The table gives Sommerfeld coefficient, maximum lasting d-shell moment and quasiparticle mass enhancement for 12 crystals of three elements, calculated with PBEsol+DMFT in w2dynamics 1.1.5 on the bands of Quantum ESPRESSO 7.5. The structures used here were relaxed in advance at the r2SCAN level. DMFT describes the paramagnet at 600 K.

```
crystal  structure  Sommerfeld coefficient γ (mJ/(K²·mol of atoms))  max. lasting moment of a d shell (μB)  mass enhancement
LaFeCo        Imma                                             24.6                                   1.96             3.756
Fe2SiGe       P2_1                                              4.1                                   0.55             1.689
TiAlCo2     P4/mmm                                              3.3                                   0.30             1.565
CdCo2Si     P4/mmm                                              2.2                                   0.19             1.495
V2AlC         R-3m                                              2.6                                   0.21             1.250
TaVC2         R-3m                                              1.1                                   0.17             1.184
ZrTi2C        Cmmm                                              2.4                                   0.15             1.149
Ru2WMo      P4/mmm                                              2.9                                   0.14             1.143
TaVB2         Amm2                                              0.8                                   0.04             1.123
Ti2GaC        R-3m                                              0.9                                   0.00             1.099
Al2RhIr    Heusler                                              0.9                                   0.04             1.054
TaNbC2        R-3m                                              0.8                                   0.02             1.036
```

The maximum lasting d-shell moment ranges from 0.00 μB for Ti2GaC to 1.96 μB for LaFeCo. On the whole, the maximum lasting d-shell moment is larger where the quasiparticle mass enhancement is larger. Not every pair follows the tendency. CdCo2Si has a larger quasiparticle mass enhancement than V2AlC (1.495 and 1.250), but its maximum lasting d-shell moment is smaller (0.19 μB and 0.21 μB). Taking the 3 crystals that contain cobalt, the maximum lasting d-shell moment averages 0.82 μB, against 0.15 μB for the remainder.